### Carbon-doped crystals that contain nitrogen compared by gap between filled and empty levels and maximum atomic spin moment

The table below holds calculated values of gap between filled and empty levels and maximum atomic spin moment for 14 carbon-doped crystals that contain nitrogen. All of them come from r2SCAN runs in GPAW 26.7.0.

| crystal | crystal structure | defect | gap between filled and empty levels (eV) | max. spin moment of an atom (μB) |
|---|---|---|---|---|
| H4NF | P6_3mc | C-doped, cell of 36 atoms | 3.01 | 0.27 |
| Si3N4 | P31c | C-doped, cell of 28 atoms | 1.78 | 0.25 |
| Ge3N4 | I-43d | C-doped, cell of 28 atoms | 1.63 | 0.27 |
| Si3Ge3N8 | Pm | C-doped, cell of 28 atoms | 1.34 | 0.25 |
| SiGe5N8 | Pm | C-doped, cell of 28 atoms | 1.33 | 0.27 |
| YScAl4N6 | Cm | C-doped, cell of 36 atoms | 1.07 | 0.22 |
| Ge3Sn3N8 | P-6 | C-doped, cell of 28 atoms | 1.02 | 0.27 |
| AlBN2 | Pm | C-doped, cell of 32 atoms | 0.76 | 0.22 |
| Sn3N4 | P31c | C-doped, cell of 28 atoms | 0.75 | 0.27 |
| YScAlInN4 | Cm | C-doped, cell of 32 atoms | 0.57 | 0.19 |
| AlIn3N4 | Pm | C-doped, cell of 32 atoms | 0.11 | 0.18 |
| Si2GeN4 | Imma | C-doped, cell of 28 atoms | 0.08 | 0.20 |
| Si5GeN8 | R-3m | C-doped, cell of 28 atoms | 0.00 | 0.22 |
| YScInN3 | Cm | C-doped, cell of 24 atoms | 0.00 | 0.17 |

Crystals that contain indium (3 of them) reach a mean gap between filled and empty levels of 0.23 eV, against 1.16 eV for the rest. Crystals with a larger maximum atomic spin moment mostly have a larger gap between filled and empty levels as well. C-doped Ge3Sn3N8 breaks the pattern relative to C-doped Si3N4. Its maximum atomic spin moment is larger (0.27 μB against 0.25 μB), and still its gap between filled and empty levels is smaller (1.02 eV against 1.78 eV).